Worked example: volume per atom and formation energy of crystals of space group Pc

The following table contains calculated values of volume per atom and formation energy for 10 crystals of space group Pc. The calculations were carried out in the unnamed plane-wave code with PBEsol. Calculations of this kind do not show whether all of these crystals can be made. Some of them exist only on paper.

```
crystal     volume per atom (Å³)  formation energy (eV/atom)
HfTiO4                     10.73                       -3.33
HfVO4                      10.42                       -2.94
TiVO4                      10.04                       -2.75
WMoO4                      10.94                       -2.03
HfTiSe4                    21.28                       -1.09
TaNbP2                     15.50                       -1.07
Nb2AsP                     16.35                       -0.92
La2ZnAg2Sn                 23.98                       -0.43
La2ZnCu2Sn                 21.97                       -0.37
AlGa2InSb4                 30.13                       -0.09
```

The highest formation energy in the table is found for AlGa2InSb4 (-0.09 eV/atom), and the lowest formation energy for HfTiO4 (-3.33 eV/atom). It can be seen that volume per atom and formation energy mostly rise together: the crystals with a larger volume per atom usually have a higher formation energy. An exception to this tendency is formed by HfTiO4 and TiVO4. The volume per atom of HfTiO4 is larger (10.73 Å³ against 10.04 Å³), yet its formation energy (-3.33 eV/atom) is lower than that of TiVO4 (-2.75 eV/atom).